Computed mean nearest-neighbour distance and density of states near the Fermi level for films with (10-10) faces that contain carbon

The table below lists the mean nearest-neighbour distance and density of states near the Fermi level of 9 films with (10-10) faces that contain carbon, all calculated with PBE in CP2K.

```json
[
  {"crystal": "Ta3Mo3C2N4(10-10)", "crystal structure": "–", "film": "8 Å, C at the surface", "mean nearest-neighbour distance (Å)": 2.1314, "DOS within 0.2 eV of the Fermi level (states/eV per atom)": 0.4},
  {"crystal": "HfTa2C3(10-10)", "crystal structure": "P-3m1", "film": "5.5 Å", "mean nearest-neighbour distance (Å)": 2.0321, "DOS within 0.2 eV of the Fermi level (states/eV per atom)": 0.5},
  {"crystal": "Mo3PC2(10-10)", "crystal structure": "–", "film": "8 Å, P at the surface", "mean nearest-neighbour distance (Å)": 2.1869, "DOS within 0.2 eV of the Fermi level (states/eV per atom)": 0.7},
  {"crystal": "Mo3AsC2(10-10)", "crystal structure": "–", "film": "8 Å, As at the surface", "mean nearest-neighbour distance (Å)": 2.2108, "DOS within 0.2 eV of the Fermi level (states/eV per atom)": 0.7},
  {"crystal": "V2C(10-10)", "crystal structure": "–", "film": "10 Å, V at the surface", "mean nearest-neighbour distance (Å)": 1.9940, "DOS within 0.2 eV of the Fermi level (states/eV per atom)": 0.8},
  {"crystal": "V3WC2(10-10)", "crystal structure": "–", "film": "10 Å, W at the surface", "mean nearest-neighbour distance (Å)": 2.0147, "DOS within 0.2 eV of the Fermi level (states/eV per atom)": 0.6},
  {"crystal": "Nb2C(10-10)", "crystal structure": "–", "film": "8 Å, Nb at the surface", "mean nearest-neighbour distance (Å)": 2.1421, "DOS within 0.2 eV of the Fermi level (states/eV per atom)": 0.9},
  {"crystal": "TaV3C2(10-10)", "crystal structure": "–", "film": "10 Å, Ta at the surface", "mean nearest-neighbour distance (Å)": 2.0152, "DOS within 0.2 eV of the Fermi level (states/eV per atom)": 0.7},
  {"crystal": "Ta2WCN2(10-10)", "crystal structure": "–", "film": "9 Å, C at the surface", "mean nearest-neighbour distance (Å)": 2.0198, "DOS within 0.2 eV of the Fermi level (states/eV per atom)": 0.5}
]
```

The density of states near the Fermi level and the mean nearest-neighbour distance show no clear relation to each other in this table. A mean density of states near the Fermi level of 0.5 states/eV per atom is found for the 4 crystals that contain tantalum, against 0.7 states/eV per atom for all other entries. At one end of the range stands Nb2C(10-10), whose density of states near the Fermi level of 0.9 states/eV per atom is the highest in the table, and at the other end Ta3Mo3C2N4(10-10), with 0.4 states/eV per atom.